### Calculated longitudinal speed of sound and elastic constant C11: crystals of two elements

Calculated longitudinal speed of sound and elastic constant C11 of 8 crystals of two elements are given below. Method: optB88-vdW. Program: SIESTA 5.4.2.

```
crystal,structure,longitudinal speed of sound (km/s),C11 (GPa)
Na2Zn,I4/mcm,3.96,32.45
NaBr,rock salt,3.53,48.62
CdTe,wurtzite,3.10,52.92
HgTe,wurtzite,2.77,57.16
CdS,zinc blende,4.14,69.29
AlF3,R-3c,6.39,112.50
TiZn3,Cu3Au type,4.95,134.58
AlRu,CsCl type,6.55,303.89
```

AlRu has the highest longitudinal speed of sound in the table (6.55 km/s), HgTe the lowest (2.77 km/s). Crystals with a higher elastic constant C11 mostly have a higher longitudinal speed of sound as well. Against the tendency: elastic constant C11 57.16 GPa for HgTe and 32.45 GPa for Na2Zn, longitudinal speed of sound 2.77 km/s and 3.96 km/s. The longitudinal speed of sound of HgTe is thus lower despite its higher elastic constant C11.